# Calculated volume per atom and Young's modulus of crystals that contain indium

Below are 10 crystals that contain indium with their volume per atom and Young's modulus. I computed every value in UPET 0.3.1 at the PET-OMAD-S level. Some of the crystals in this data set exist only on paper, and calculations like these do not show which of them can be made.

\begin{tabular}{lrrr}
\hline
crystal & structure & volume per atom (Å³) & Young's modulus (GPa) \\
\hline
In8Sb4As3P & P3m1 & 30.962 & 53.08 \\
In8SbAs6P & Pmm2 & 28.613 & 64.05 \\
Al2Ga2In4Sb3As5 & Pm & 27.766 & 60.95 \\
AlIn4SbAsP3 & P1 & 26.309 & 72.92 \\
GaIn4BAs6 & Cm & 24.507 & 75.50 \\
InPt2Sb & Pmn2\_1 & 19.172 & 97.07 \\
Li2Ga2InAs & P3m1 & 19.131 & 42.75 \\
LiIn2Pt & Heusler & 17.269 & 75.36 \\
HfInIrRu & F-43m & 16.369 & 263.57 \\
V4InC3 & P6\_3/mmc & 10.792 & 304.41 \\
\hline
\end{tabular}

The Young's modulus and the volume per atom tend to run against each other: where the Young's modulus is higher, the volume per atom is mostly smaller. Compare In8SbAs6P with Li2Ga2InAs. With 64.05 GPa against 42.75 GPa, In8SbAs6P has a higher Young's modulus, yet its volume per atom of 28.613 Å³ is larger than the 19.131 Å³ of Li2Ga2InAs. I see the same kind of exception for InPt2Sb and LiIn2Pt. With 97.07 GPa, InPt2Sb has a higher Young's modulus than LiIn2Pt with 75.36 GPa, but its volume per atom of 19.172 Å³ is larger than the 17.269 Å³ of LiIn2Pt.